# Table of formation energy, lattice parameter a and lattice parameter b: crystals of space group P222

For 14 crystals of space group P222, the formation energy, lattice parameter a and lattice parameter b were calculated with MACE-MPA-0 using MACE 0.3.16, and the table gives the results.

```
crystal	formation energy (eV/atom)	a (Å)	b (Å)
HfTiNbGeO8	-2.802	4.891	4.9551
ZrHfTiGeO8	-3.027	4.878	5.1098
ZrHfNbGeO8	-2.928	4.978	5.1129
GaInCdS4	-0.634	5.349	5.6355
GaInCdSe4	-0.604	5.701	5.8703
ScInCdSe4	-0.876	5.997	5.9596
RbYCdN2	-0.224	6.028	6.1951
CsYCdN2	-0.230	6.021	6.1951
CsRbY2Cd2N4	-0.224	6.031	6.2130
GaInCdTe4	-0.407	6.169	6.2852
CuAuHgI4	-0.311	6.310	6.3716
KCuHgI4	-0.716	6.380	6.3804
CuAgHgI4	-0.406	6.371	6.3940
LiCuHgI4	-0.668	6.356	6.4129
```

Where the lattice parameter b is larger, the lattice parameter a is usually larger too. Compare LiCuHgI4 with KCuHgI4: the lattice parameter b is 6.4129 Å against 6.3804 Å, while the lattice parameter a is 6.356 Å against 6.380 Å, so LiCuHgI4 has the smaller lattice parameter a despite the larger lattice parameter b.